Table of density, mean nearest-neighbour distance and formation energy for crystals of space group P-6m2 that contain nitrogen

For 8 crystals of space group P-6m2 that contain nitrogen, we calculated the density, mean nearest-neighbour distance and formation energy with r2SCAN, running VASP 6.6.1. Here is what came out.

```
crystal	density (g/cm³)	mean nearest-neighbour distance (Å)	formation energy (eV/atom)
Ta2NbN3	12.7	2.23	-1.3627
La2TiS2N2	5.2	2.42	-1.4722
HfV5N6	7.9	2.07	-1.2857
Ta4RuN5	13.8	2.18	-0.8777
Ta2MoCN2	12.8	2.20	-0.7798
HfNb5N6	9.1	2.23	-1.3310
HfTa5N6	15.0	2.21	-1.3624
GaIn5N6	7.0	2.14	-0.0287
```

None of the other crystals reaches the mean nearest-neighbour distance of La2TiS2N2, which is 2.42 Å, and none goes below that of HfV5N6, which is 2.07 Å. As a rough rule here, the larger the mean nearest-neighbour distance, the lower the formation energy. Ta2MoCN2 and HfV5N6 go against this. The mean nearest-neighbour distance of Ta2MoCN2 is larger (2.20 Å versus 2.07 Å), but its formation energy, −0.7798 eV/atom, is higher than the −1.2857 eV/atom of HfV5N6. Here is the mean nearest-neighbour distance along one group: HfV5N6 2.07 Å, HfNb5N6 2.23 Å, HfTa5N6 2.21 Å. It neither rises nor falls all the way.